A table of Young's modulus and Debye temperature for crystals of four elements

Using PBEsol in the unnamed code, we calculated the Young's modulus and Debye temperature of 11 crystals of four elements, and the results are listed below.

```
crystal	Young's modulus (GPa)	elastic Debye temperature (K)
Cs2PtH3F3 (Fmm2)	18.98	148.96
SrAgBiSe3 (P2_1/m)	55.57	199.86
AlGa2Sb2As (Imm2)	84.80	286.61
TiNb2SiC4 (P3m1)	135.02	447.64
Zr3Al3Ag2Pd (P-62m)	160.37	378.46
TaNbGa2O8 (Cm)	173.96	473.39
Mg2Bi3SbO12 (Cmm2)	177.53	438.92
SiGe4Sn3C8 (Fmm2)	296.40	625.88
NbWSi3Ge (P4mm)	377.57	589.21
Zr2NbCN2 (P3m1)	435.68	704.84
Ti2NbCN2 (P3m1)	485.05	852.89
```

The table spans Young's modulus values from 18.98 GPa for Cs2PtH3F3 up to 485.05 GPa for Ti2NbCN2. In most cases, the crystals with a higher Young's modulus also show a higher Debye temperature. Counterexample: Zr3Al3Ag2Pd, Young's modulus 160.37 GPa, Debye temperature 378.46 K, against TiNb2SiC4, Young's modulus 135.02 GPa, Debye temperature 447.64 K. The Young's modulus is higher for Zr3Al3Ag2Pd, the Debye temperature lower. Of the crystals listed, 5 contain niobium. Their mean Young's modulus is 321.46 GPa, while the others have a mean of 132.28 GPa.